The table lists Fermi velocity and bulk modulus for 15 crystals of two elements. All values were calculated with PBE in VASP.

<table>
<tr><th>crystal</th><th>structure</th><th>mean Fermi velocity (×10⁵ m/s)</th><th>bulk modulus (GPa)</th></tr>
<tr><td>Ir2Sb</td><td>antifluorite</td><td>9.5</td><td>198</td></tr>
<tr><td>Au3Pd</td><td>Cu3Au type</td><td>8.2</td><td>145</td></tr>
<tr><td>CuMo</td><td>P4/mmm</td><td>5.6</td><td>198</td></tr>
<tr><td>NiPt3</td><td>Cu3Au type</td><td>2.9</td><td>233</td></tr>
<tr><td>InTe</td><td>CsCl type</td><td>7.1</td><td>37</td></tr>
<tr><td>NiPd3</td><td>Cu3Au type</td><td>2.5</td><td>169</td></tr>
<tr><td>YZr3</td><td>Cu3Au type</td><td>3.5</td><td>73</td></tr>
<tr><td>TlSe</td><td>zinc blende</td><td>4.2</td><td>26</td></tr>
<tr><td>Ni2Pd</td><td>CdI2 type</td><td>2.5</td><td>180</td></tr>
<tr><td>CuRu</td><td>P4/mmm</td><td>3.6</td><td>208</td></tr>
<tr><td>Al2Pd</td><td>antifluorite</td><td>10.5</td><td>110</td></tr>
<tr><td>SnSb</td><td>rock salt</td><td>13.1</td><td>51</td></tr>
<tr><td>ErH2</td><td>fluorite</td><td>0.5</td><td>63</td></tr>
<tr><td>NiIr</td><td>P4/mmm</td><td>3.8</td><td>274</td></tr>
<tr><td>NbCu</td><td>NiAs type</td><td>2.6</td><td>150</td></tr>
</table>

SnSb has the highest Fermi velocity in the table, at 13.1 ×10⁵ m/s. ErH2 has the lowest, at 0.5 ×10⁵ m/s. No clear link between the Fermi velocity and the bulk modulus is seen here. Splitting the table, the 4 crystals that contain nickel average 2.9 ×10⁵ m/s in Fermi velocity. The others average 6.2 ×10⁵ m/s.